For each of 12 crystals that contain aluminium, the table gives the density and volume per atom, computed with HSE06 using the unnamed code.

```
crystal      structure  density (g/cm³)  volume per atom (Å³)
Al4CoNi         P4/mmm            4.226                 14.77
AlSiP3            Pnma            2.788                 17.63
Al3Ni2Rh         P-3m1            6.769                 12.32
Al2GaSbAs2        P3m1            4.378                 24.99
AlInCu2SeS3         P1            4.422                 20.84
Al3CoNiCu         Amm2            5.852                 12.40
AlAuS2           I-42d            5.721                 20.90
NbAlO4            C2/m            4.361                 11.67
Al3NiCuPt         Amm2            8.176                 13.48
AlAg2             Cmcm            8.025                 16.74
TiAl5              R32            3.139                 16.12
NbAl3           I4/mmm            4.590                 15.72
```

The volume per atom and the density show no clear relation to each other here. A useful relation underlies all of this: density equals the mean atomic mass divided by the volume per atom. In practical units, u over Å³ times 1.6605 gives g/cm³.